### C-axis product of resistivity and mean free path, volume per atom and basal-plane Drude plasma energy of crystals of space group P-6m2

The table covers 8 crystals of space group P-6m2. Their c-axis product of resistivity and mean free path, volume per atom and basal-plane Drude plasma energy were not measured but calculated, using r2SCAN as implemented in the unnamed plane-wave code. Unlike the other columns, the mean atomic mass came directly from the formula of each crystal.

| crystal | c-axis product of resistivity and mean free path (×10⁻¹⁶ Ω m²) | mean atomic mass (u) | volume per atom (Å³) | basal-plane Drude plasma energy (eV) |
|---|---|---|---|---|
| NbRuGe | 6.3 | 88.9 | 15.35 | 4.795 |
| Pt3Ir | 6.4 | 194.4 | 15.11 | 7.098 |
| InCuSn2 | 10.8 | 103.9 | 23.59 | 8.199 |
| TiW2N3 | 18.6 | 76.3 | 10.00 | 4.600 |
| Nb2MoN3 | 16.6 | 54.0 | 10.60 | 4.349 |
| VRuGe | 5.9 | 74.9 | 13.96 | 4.619 |
| IrRu3 | 5.8 | 123.9 | 13.67 | 8.418 |
| TaRuGe | 6.2 | 118.2 | 15.26 | 5.104 |

Where the mean atomic mass was higher, the basal-plane Drude plasma energy was mostly higher too. Not every pair followed it. Pt3Ir had a higher mean atomic mass than InCuSn2 (194.4 u against 103.9 u), but a basal-plane Drude plasma energy of 7.098 eV, which was lower than the 8.199 eV of InCuSn2.